### Computed maximum gap near the Fermi level and distance to the site's neighbours across point defects in crystals that contain carbon

We calculated the maximum gap near the Fermi level and distance to the site's neighbours for 9 point defects in crystals that contain carbon using PBE in VASP 6.6.1, and the results are gathered in the table.

```
crystal     crystal structure                                                                 defect  max. gap near the Fermi level (eV)  mean distance to neighbours (Å)
HfSiC2                    R3m  In-doped, +2.25% biaxial strain in the (0001) plane, cell of 28 atoms                                1.37                           2.3305
TiSi4C5                   R3m                                              P-doped, cell of 40 atoms                                1.20                           2.1790
Si4SnC5                   R3m                                             In-doped, cell of 40 atoms                                0.93                           2.1464
Si3SnC4                 P-43m                                              N-doped, cell of 32 atoms                                1.43                           2.0079
Si5GeC6                  P3m1                                              N-doped, cell of 48 atoms                                1.33                           1.9747
Si2C3                   I-4m2                                              B-doped, cell of 50 atoms                                1.09                           1.9094
BC2N                   P222_1                                                                  25% S                                0.24                           1.7948
SiC                       R3m                                                                4.17% B                                1.40                           1.7561
Mg2Se3C2O3                 C2                                              P-doped, cell of 30 atoms                                1.33                           1.6963
```

Within this table, the maximum gap near the Fermi level and the distance to the site's neighbours look unrelated. Of all entries, In-doped HfSiC2 has the largest distance to the site's neighbours (2.3305 Å) and P-doped Mg2Se3C2O3 has the smallest distance to the site's neighbours (1.6963 Å).